## Calculated formation energy, density of states near the Fermi level and mean nearest-neighbour distance for crystals that contain arsenic

We calculated the formation energy, density of states near the Fermi level and mean nearest-neighbour distance of 11 crystals that contain arsenic with PBEsol. The runs were done in VASP. The table below collects the results.

```
crystal	structure	formation energy (eV/atom)	DOS within 0.2 eV of the Fermi level (states/eV per atom)	mean nearest-neighbour distance (Å)
Mn2Ag2SbAs	P4mm	0.160	0.375	2.59
Cd4CuAs3	P-6m2	0.137	0.323	2.73
Cu3AsSe4	P-43m	-0.126	0.402	2.38
Al2In2BiAs3	R3m	-0.147	0.116	2.57
Li2AuAsTe4	P-42m	-0.220	0.381	2.67
KSn2As2	R-3m	-0.291	0.361	2.82
TaMo3As4	P-6m2	-0.358	0.390	2.55
LaRhAs	I4_1md	-1.140	0.539	2.68
Sr2TlAsCl2	P-6m2	-1.371	0.635	3.09
YScAs2	P4/mmm	-1.454	0.122	2.80
Sc2AsO	R-3m	-2.038	0.441	2.40
```

Knowing the mean nearest-neighbour distance of a crystal here does not indicate its formation energy in any clear way.

Calculations of this kind do not establish that each crystal can be made. Some of these crystals exist only on paper.